**Calculated density of states near the Fermi level, maximum atomic spin moment and degree of spin polarisation near the Fermi level of crystals that contain iron**

Set: 11 crystals that contain iron. Quantities: density of states near the Fermi level, maximum atomic spin moment and degree of spin polarisation near the Fermi level. Source: revTPSS calculations in VASP. The crystal structures were relaxed beforehand with PBEsol. Mean atomic mass comes from the formula, not from the calculations.

| crystal | DOS within 0.2 eV of the Fermi level (states/eV per atom) | mean atomic mass (u) | max. spin moment of an atom (μB) | degree of spin polarisation (%) |
|---|---|---|---|---|
| MnFe3NiPt3 (P2/m) | 0.631 | 108.30 | 3.48 | 30.4 |
| FeNi2Pd (P4/mmm) | 0.718 | 69.91 | 3.04 | 58.3 |
| Fe3Ag3Se4 (Cm) | 0.685 | 80.70 | 3.04 | 49.3 |
| FePt (CsCl type) | 1.208 | 125.46 | 3.02 | 77.7 |
| BiFeO3 (R3c) | 0.550 | 62.56 | 2.94 | 55.9 |
| BaHfFe2O6 (R32) | 0.485 | 52.35 | 2.76 | 51.4 |
| Fe2NiRu2 (I4mm) | 1.183 | 74.50 | 2.68 | 22.9 |
| Fe2CoNi2 (I4mm) | 0.854 | 57.60 | 2.49 | 53.0 |
| Fe6NiAg (P-6m2) | 1.252 | 62.70 | 2.48 | 46.1 |
| FeCo (Cmme) | 0.907 | 57.39 | 2.46 | 60.1 |
| GaFe2Co (Heusler) | 0.924 | 60.09 | 2.18 | 54.1 |

The maximum atomic spin moment spans from 2.18 μB for GaFe2Co to 3.48 μB for MnFe3NiPt3. In most cases, where the mean atomic mass is higher, the maximum atomic spin moment is larger. The trend fails for Fe6NiAg against BaHfFe2O6. Mean atomic mass: 62.70 u and 52.35 u. Maximum atomic spin moment: 2.48 μB and 2.76 μB. The maximum atomic spin moment of Fe6NiAg is smaller despite the higher mean atomic mass. Group 1: the 3 crystals that contain cobalt, mean maximum atomic spin moment 2.38 μB. Group 2: all others, mean maximum atomic spin moment 2.93 μB.